The band gaps of crystals that contain arsenic from calculation

The calculations used HSE06@PBE as implemented in GPAW. They were carried out for 14 crystals that contain arsenic. The table gives the resulting band gaps. The crystal structures had been relaxed with PBEsol before these calculations. The column of mean atomic mass was not calculated. It is derived from each formula.

```
crystal	structure	mean atomic mass (u)	band gap (eV)
B4SbAs2P	P-42m	43.23	1.52
Sr5As3H	P6_3/mcm	73.76	1.33
Ga8AsP7	Cm	53.10	1.30
Ga2AsP	Ima2	61.34	1.88
Al5AsP4	I-4	33.37	2.24
Al3AsP2	P3m1	36.30	2.03
AlGa5As2P4	Cm	54.11	2.11
NaSr2AsI2	P-6m2	87.83	1.55
Ga2AsN	Cm	57.09	1.19
B6As	R-3m	19.97	3.42
Al3AsP2	I-4m2	36.30	2.16
AlGa2AsP2	Imm2	50.55	2.16
KAsF6	R-3	28.50	7.71
NaCaAs	P4/nmm	46.00	1.68
```

The mean atomic mass and the band gap tend to move in opposite directions. This holds for most entries. AlGa5As2P4 does not fit this pattern when set beside B4SbAs2P. Its mean atomic mass is higher, 54.11 u against 43.23 u. Its band gap is larger, 2.11 eV against 1.52 eV. Ga2AsP and Ga8AsP7 likewise contradict the tendency. Of the two, Ga2AsP has the higher mean atomic mass (61.34 u versus 53.10 u). The band gap of Ga2AsP (1.88 eV) is still larger than that of Ga8AsP7 (1.30 eV). KAsF6 has the largest band gap of the table, 7.71 eV. Ga2AsN has the smallest, 1.19 eV.